**Crystals of space group C2/m and their longitudinal speeds of sound**

For 11 crystals of space group C2/m, the longitudinal speeds of sound were obtained from SevenNet-0 calculations carried out with SevenNet, and the results are collected in the following table. The mean atomic mass given in the table is derived from the composition rather than from the calculations.

```
crystal     mean atomic mass (u)  longitudinal speed of sound (km/s)
Rb2CuAuO2                   77.2                                 2.6
Sn4Te2SeS                  105.1                                 3.3
Pd3Sb4                     115.2                                 3.4
MgHfO3                      50.2                                 4.9
TaZn2N3                     59.0                                 5.3
Na3TiCo2O6                  27.6                                 5.4
Al5Ni3Cu2                   43.8                                 5.6
HfTi2WO8                    48.8                                 6.3
TaNbRuO6                    52.3                                 6.4
YSc2AlInN5                  39.1                                 7.5
Ti3CrN4                     31.5                                 8.2
```

A higher longitudinal speed of sound is usually accompanied by a lower mean atomic mass in this table. Not every crystal fits. TaNbRuO6 has a higher longitudinal speed of sound than Na3TiCo2O6 (6.4 km/s against 5.4 km/s), but a higher mean atomic mass (52.3 u against 27.6 u). Similarly, whereas Pd3Sb4 has a higher longitudinal speed of sound than Rb2CuAuO2 (3.4 km/s and 2.6 km/s respectively), the mean atomic mass of Pd3Sb4 is higher than that of Rb2CuAuO2, with values of 115.2 u and 77.2 u. Those 3 crystals in the table that contain nitrogen average 7.0 km/s in longitudinal speed of sound, while the others average 4.7 km/s. The extremes of the longitudinal speed of sound in this set are Ti3CrN4, at 8.2 km/s, and Rb2CuAuO2, at 2.6 km/s, the former being the highest and the latter the lowest.